Using WC as implemented in SIESTA 5.4.2, the density, elastic constant C13 and transverse speed of sound were computed for 8 crystals that contain calcium. The table summarizes these values. The mean atomic mass is derived from the composition given by the formula, not from any calculation.

```
crystal,density (g/cm³),C13 (GPa),mean atomic mass (u),transverse speed of sound (km/s)
CaMg2N2 (P-3m1),2.932,51.4,23.3,5.065
CaFeO2 (P4/mmm),4.633,51.0,32.0,4.228
CaMg2As2 (P-3m1),3.411,27.9,47.7,3.330
CaCdPF (P4/nmm),4.723,44.2,50.6,2.533
CaPbF4 (R-3m),5.933,70.7,53.9,2.156
CaLiSb (P4/nmm),3.808,25.4,56.3,2.749
CaMg2Sb2 (P-3m1),3.921,22.6,66.4,2.666
CaMg2Bi2 (P-3m1),5.621,21.8,101.3,2.087
```

Crystals with a higher mean atomic mass tend to have a lower elastic constant C13, although the relation is not strict. The comparison of CaPbF4 with CaFeO2 runs against this pattern. Although CaPbF4 has a higher mean atomic mass (53.9 u versus 32.0 u), its elastic constant C13 of 70.7 GPa is higher than that of CaFeO2 (51.0 GPa). The series CaMg2As2 27.9 GPa, CaMg2Sb2 22.6 GPa, CaMg2Bi2 21.8 GPa differs only in one element, taken from successive rows of the same group, and its elastic constant C13 decreases throughout.